Calculated formation energy, density and mean nearest-neighbour distance for crystals of space group Cc

Listed here are 12 crystals of space group Cc with their formation energy, density and mean nearest-neighbour distance. These are calculated values, obtained with PET-OMAD-S in UPET, not measurements. Unlike the other columns, the mean atomic mass was not calculated but simply taken from the formula.

| crystal | formation energy (eV/atom) | density (g/cm³) | mean nearest-neighbour distance (Å) | mean atomic mass (u) |
|---|---|---|---|---|
| HfSi2N4 | -1.2657 | 6.50 | 1.760 | 42 |
| TaNb2P3 | -1.0785 | 8.19 | 2.514 | 77 |
| Zn3CdHgTe5 | -0.3378 | 6.27 | 2.668 | 115 |
| Pb4TeS3 | -0.4845 | 7.94 | 2.969 | 132 |
| Zn4Te3S | -0.4644 | 5.48 | 2.477 | 85 |
| BaSbCl | -1.0681 | 4.54 | 2.898 | 98 |
| AlGa3Sb4 | -0.1210 | 5.24 | 2.647 | 90 |
| Al3As2P | -0.4751 | 3.29 | 2.400 | 44 |
| AgHgAsS3 | -0.1505 | 6.17 | 2.349 | 80 |
| AlIn2P3 | -0.3173 | 4.10 | 2.425 | 58 |
| AgHgPS3 | -0.1695 | 5.74 | 2.248 | 73 |
| Cu2GeS3 | -0.3715 | 4.57 | 2.239 | 49 |

The largest mean nearest-neighbour distance in the table belongs to Pb4TeS3 (2.969 Å). The smallest mean nearest-neighbour distance belongs to HfSi2N4 (1.760 Å). The mean nearest-neighbour distance and the mean atomic mass tend to go together here. Where the mean nearest-neighbour distance is larger, the mean atomic mass is mostly higher as well. Al3As2P and AgHgPS3 show an exception. The mean nearest-neighbour distance is larger for Al3As2P (2.400 Å, against 2.248 Å for AgHgPS3), yet the mean atomic mass of Al3As2P is lower: 44 u against 73 u.